**How point defects in crystals that contain sulfur compare in maximum shift of a host atom, defect formation energy and gap between filled and empty levels**

Calculations with PBE in the unnamed plane-wave code supply the maximum shift of a host atom, defect formation energy and gap between filled and empty levels of 10 point defects in crystals that contain sulfur, which the following table sets side by side.

\begin{tabular}{lrrrrr}
\hline
crystal & crystal structure & defect & max. shift of a host atom (Å) & defect formation energy (eV) & gap between filled and empty levels (eV) \\
\hline
Be3CdTe2S2 & R3m & Te vacancy (site 2 of 2), cell of 31 atoms & 0.23 & 4.2 & 0.34 \\
La4MgS6O & P6\_3mc & S vacancy (5-fold site), cell of 23 atoms & 0.42 & 3.9 & 0.85 \\
MnS & Cmc2\_1 & Mn interstitial, cell of 33 atoms & 0.12 & 3.0 & 0.19 \\
Cd8TeSe3S4 & Pm & Se vacancy (site 1 of 3), cell of 31 atoms & 0.83 & 2.8 & 0.43 \\
CdS & I-4m2 & S interstitial, +2\% biaxial strain in the (001) plane, cell of 33 atoms & 1.09 & 2.7 & 0.64 \\
In4Se3S3 & R32 & In vacancy (site 1 of 2), cell of 29 atoms & 1.72 & 2.7 & 0.00 \\
SnSeS & – & S-on-Sn antisite (next to 2 S and 4 Se), sheet, cell of 36 atoms & 0.13 & 2.4 & 0.92 \\
FeBiSO2 & P4mm & Bi-on-Fe antisite, cell of 30 atoms & 0.50 & 1.6 & 0.08 \\
MgZn3Hg2S6 & Cm & Zn interstitial, cell of 25 atoms & 1.45 & 1.1 & 0.81 \\
Cu3TeS3Cl & Cm & Cu vacancy (site 1 of 2), +0.5\% biaxial strain in the (11-20) plane, cell of 31 atoms & 0.14 & 0.5 & 0.00 \\
\hline
\end{tabular}

Knowing the defect formation energy of a crystal here tells us little about its maximum shift of a host atom. No crystal here has a maximum shift of a host atom above that of the In vacancy in In4Se3S3, 1.72 Å, and none falls below that of the Mn interstitial in MnS, 0.12 Å.